**Maximum shift of a host atom, maximum gap near the Fermi level and defect formation energy across a set of point defects in crystals that contain aluminium**

The table below lists the maximum shift of a host atom, maximum gap near the Fermi level and defect formation energy of 9 point defects in crystals that contain aluminium. All values were calculated with PBEsol in VASP 6.6.1.

| crystal | crystal structure | defect | max. shift of a host atom (Å) | max. gap near the Fermi level (eV) | defect formation energy (eV) |
|---|---|---|---|---|---|
| Al2GaN3 | Cmc2_1 | N-on-Ga antisite, cell of 24 atoms | 0.2 | 0.5 | 7.3 |
| Al2O3 | R3m | O vacancy (site 2 of 3), cell of 34 atoms | 0.7 | 3.1 | 6.7 |
| Sc3AlIn2N6 | Cm | N vacancy (next to 2 Al, 1 In and 3 Sc), cell of 35 atoms | 0.5 | 0.7 | 3.0 |
| GaAlP2 | Pmn2_1 | P-on-Ga antisite, +1.5% biaxial strain in the (001) plane, cell of 32 atoms | 0.1 | 0.6 | 2.6 |
| AlSb | Cmc2_1 | Sb interstitial, +0.5% biaxial strain in the (11-20) plane, cell of 33 atoms | 1.6 | 0.3 | 2.6 |
| Al3InSb2As2 | Pmm2 | Al vacancy (site 3 of 3), cell of 31 atoms | 0.5 | 0.2 | 2.6 |
| Al3Ga2BN6 | P31m | O interstitial, cell of 37 atoms | 0.5 | 2.8 | 1.2 |
| AlGa2N3 | P3m1 | Al-on-Ga antisite (site 1 of 4), cell of 48 atoms | 0.1 | 2.4 | −1.8 |
| AlGaIn2O6 | P-6m2 | Al-on-In antisite, cell of 30 atoms | 0.2 | 1.7 | −3.0 |

Among these crystals, the maximum gap near the Fermi level is largest for the O vacancy in Al2O3, where it reaches 3.1 eV. It is smallest for the Al vacancy in Al3InSb2As2, at 0.2 eV. The defect formation energy and the maximum gap near the Fermi level show no clear connection in these results. Each defect is neutral, and its energy is counted for atoms exchanged with the pure elements.